Here I collect 8 films that contain tellurium and give their surface energy and mean nearest-neighbour distance, each calculated with PET-OMat-S+D3(BJ) using UPET.

\begin{tabular}{lrrrr}
\hline
crystal & crystal structure & film & surface energy (J/m²) & mean nearest-neighbour distance (Å) \\
\hline
CdTe(10-10) & wurtzite & 15.9 Å & 0.33 & 2.80 \\
MgCdTe2(11-20) & P3m1 & 4.5 Å & 0.36 & 2.76 \\
Cd5HgTe3Se3(010) & Cm & 20.0 Å & 0.37 & 2.68 \\
Hg5Te3Se2(100) & C2 & 15.4 Å & 0.37 & 2.66 \\
ZnCd3Te2Se2(11-20) & P3m1 & 8.9 Å & 0.29 & 2.62 \\
Cd3TeSeS(11-20) & P3m1 & 6.5 Å & 0.43 & 2.60 \\
Mg4TeSe3(010) & Cm & 6.5 Å & 0.55 & 2.55 \\
La2ZnP2Te(11-20) & P-6m2 & 4.6 Å & 0.67 & 2.54 \\
\hline
\end{tabular}

A larger mean nearest-neighbour distance usually goes with a lower surface energy here. Compare MgCdTe2(11-20) with ZnCd3Te2Se2(11-20). Although MgCdTe2(11-20) has the larger mean nearest-neighbour distance, 2.76 Å against 2.62 Å, its surface energy of 0.36 J/m² is higher than that of ZnCd3Te2Se2(11-20), 0.29 J/m². The highest surface energy in the table belongs to La2ZnP2Te(11-20), at 0.67 J/m², and the lowest to ZnCd3Te2Se2(11-20), at 0.29 J/m². Of the crystals in the table, 5 contain cadmium. Their mean surface energy is 0.36 J/m², while the others average 0.53 J/m².